## Densities of states near the Fermi level of crystals of space group C2/m

This table gathers calculated densities of states near the Fermi level for 8 crystals of space group C2/m. The calculations were done in the unnamed plane-wave code with r2SCAN+SOC. The geometries were not relaxed in this step, but earlier with r2SCAN. Unlike the other columns, the mean atomic mass is not calculated here but taken from the formula.

| crystal | mean atomic mass (u) | DOS within 0.2 eV of the Fermi level (states/eV per atom) |
|---|---|---|
| Ta2I | 162.93 | 0.835 |
| Ru2Mo | 99.36 | 0.786 |
| Ta2Br | 147.27 | 0.763 |
| Ta2Cl | 132.45 | 0.684 |
| WAs2 | 111.23 | 0.343 |
| HfTiMo2C4 | 58.29 | 0.314 |
| WP2 | 81.93 | 0.265 |
| W2MoSi6 | 70.24 | 0.071 |

- On the whole, the mean atomic mass goes up with the density of states near the Fermi level: where the density of states near the Fermi level is higher, the mean atomic mass tends to be higher too.
- The tendency does not hold everywhere. Compare Ru2Mo and Ta2Cl: the density of states near the Fermi level is 0.786 states/eV per atom for Ru2Mo and 0.684 states/eV per atom for Ta2Cl, while the mean atomic mass is 99.36 u for Ru2Mo and 132.45 u for Ta2Cl, so the mean atomic mass of Ru2Mo is lower.
- Of the crystals in the table, Ta2I has the highest density of states near the Fermi level, at 0.835 states/eV per atom, and W2MoSi6 has the lowest density of states near the Fermi level, at 0.071 states/eV per atom.
- Among the crystals that contain tungsten, 3 in all, the mean density of states near the Fermi level is 0.226 states/eV per atom, while the remaining crystals average 0.676 states/eV per atom.